**Minimum direct gaps of crystals of space group Pnma**

I run revTPSS calculations in VASP 6.6.1 for 10 crystals of space group Pnma, and the table shows the resulting minimum direct gaps. Before these calculations, r2SCAN serves to relax the crystal structures. Unlike the other columns, the mean atomic mass follows directly from the formula.

```json
[
  {"crystal": "AlSiP3", "mean atomic mass (u)": 30, "minimum direct gap (eV)": 1.33},
  {"crystal": "CaCo2O4", "mean atomic mass (u)": 32, "minimum direct gap (eV)": 0.80},
  {"crystal": "SrGaBO4", "mean atomic mass (u)": 33, "minimum direct gap (eV)": 3.94},
  {"crystal": "GaSnBO4", "mean atomic mass (u)": 38, "minimum direct gap (eV)": 3.19},
  {"crystal": "BaGaBO4", "mean atomic mass (u)": 40, "minimum direct gap (eV)": 3.86},
  {"crystal": "CsCSN", "mean atomic mass (u)": 48, "minimum direct gap (eV)": 4.57},
  {"crystal": "GaPbBO4", "mean atomic mass (u)": 50, "minimum direct gap (eV)": 3.38},
  {"crystal": "CdSnO3", "mean atomic mass (u)": 56, "minimum direct gap (eV)": 0.97},
  {"crystal": "Sc2Se3", "mean atomic mass (u)": 65, "minimum direct gap (eV)": 0.31},
  {"crystal": "PbF2", "mean atomic mass (u)": 82, "minimum direct gap (eV)": 4.54}
]
```

The mean atomic mass tells you little about the minimum direct gap here. The two show no clear link in this table. The crystals that contain gallium (4 of them) have a mean minimum direct gap of 3.59 eV, the others one of 2.09 eV.